In this example, 8 crystals of space group I-42d are compared. Their effective hole mass, minimum optical phonon frequency, mean nearest-neighbour distance and maximum zone-centre phonon frequency without LO shift were calculated with PBEsol, using Quantum ESPRESSO 7.5.

| crystal | hole mass (mₑ) | min. optical phonon at Γ (cm⁻¹) | mean nearest-neighbour distance (Å) | max. phonon at Γ, no LO shift (cm⁻¹) |
|---|---|---|---|---|
| MgSiP2 | 0.338 | 115.33 | 2.32 | 480.4 |
| Al2AsP | 0.287 | 105.58 | 2.39 | 423.6 |
| LiGaSe2 | 0.428 | 66.26 | 2.44 | 342.5 |
| ZnGeN2 | 0.406 | 165.59 | 1.91 | 745.6 |
| AlCuSe2 | 0.305 | 60.42 | 2.39 | 361.5 |
| SiTe2 | 0.335 | 39.50 | 2.53 | 374.4 |
| KGaSe2 | 0.517 | 45.05 | 2.62 | 254.6 |
| NaGaSe2 | 0.444 | 50.23 | 2.53 | 254.8 |

The mean nearest-neighbour distance ranges from 1.91 Å for ZnGeN2 to 2.62 Å for KGaSe2. It can be seen that mean nearest-neighbour distance and minimum optical phonon frequency mostly run in opposite directions: the crystals with a larger mean nearest-neighbour distance usually have a lower minimum optical phonon frequency. An exception to this tendency is formed by LiGaSe2 and AlCuSe2. The mean nearest-neighbour distance of LiGaSe2 is larger (2.44 Å against 2.39 Å), yet its minimum optical phonon frequency (66.26 cm⁻¹) is higher than that of AlCuSe2 (60.42 cm⁻¹). The series LiGaSe2 2.44 Å, NaGaSe2 2.53 Å, KGaSe2 2.62 Å shows what happens when one element is moved down its group of the periodic table: the mean nearest-neighbour distance increases at every step.